Calculations with r2SCAN in the unnamed plane-wave code gave density of states near the Fermi level and substitution energy for 15 fluorine-doped crystals, as tabulated below.

| crystal | crystal structure | defect | DOS within 0.4 eV of the Fermi level (states/eV per atom) | substitution energy (eV) |
|---|---|---|---|---|
| La5Sn3O | I4/mcm | F-doped, cell of 36 atoms | 0.8 | 0.539 |
| BaRuO3 | R-3m | F-doped, cell of 30 atoms | 0.5 | -1.042 |
| Zr6CN3 | R3 | F-doped, cell of 30 atoms | 0.5 | -0.609 |
| Hf3O | R-3c | F-doped, cell of 32 atoms | 0.4 | 2.219 |
| Ba2IrO4 | I4/mmm | F-doped, cell of 35 atoms | 0.4 | -1.629 |
| Ti2O | CdI2 type | F-doped, cell of 27 atoms | 0.4 | 2.089 |
| Ti6CN5 | C2/m | F-doped, cell of 24 atoms | 0.4 | -0.220 |
| MgCu2O3 | Pmmn | F-doped, cell of 48 atoms | 0.4 | -0.754 |
| Ti3CN2 | C2/m | F-doped, cell of 36 atoms | 0.3 | -0.789 |
| Zr4Hf3N7 | C2/m | F-doped, cell of 28 atoms | 0.3 | 0.516 |
| AcH2 | fluorite | F-doped, cell of 48 atoms | 0.3 | -4.862 |
| Hf2Ta3NbC6 | Pm | F-doped, cell of 24 atoms | 0.3 | -1.715 |
| Nb4O5 | P4_2/nmc | F-doped, cell of 36 atoms | 0.3 | -0.194 |
| RuWO4 | P-42_1m | F-doped, cell of 24 atoms | 0.2 | 0.309 |
| Ba2Nb5O9 | P4/mmm | F-doped, cell of 32 atoms | 0.2 | 1.103 |

- F-doped Hf3O has the highest substitution energy, 2.219 eV, and F-doped AcH2 the lowest, -4.862 eV.
- Across these crystals, density of states near the Fermi level and substitution energy vary without a clear connection.
- Of the crystals, 9 contain oxygen. Their substitution energy averages 0.293 eV, against -1.280 eV for the remainder.

The defects are neutral. Their energies are for atoms exchanged with the pure elements.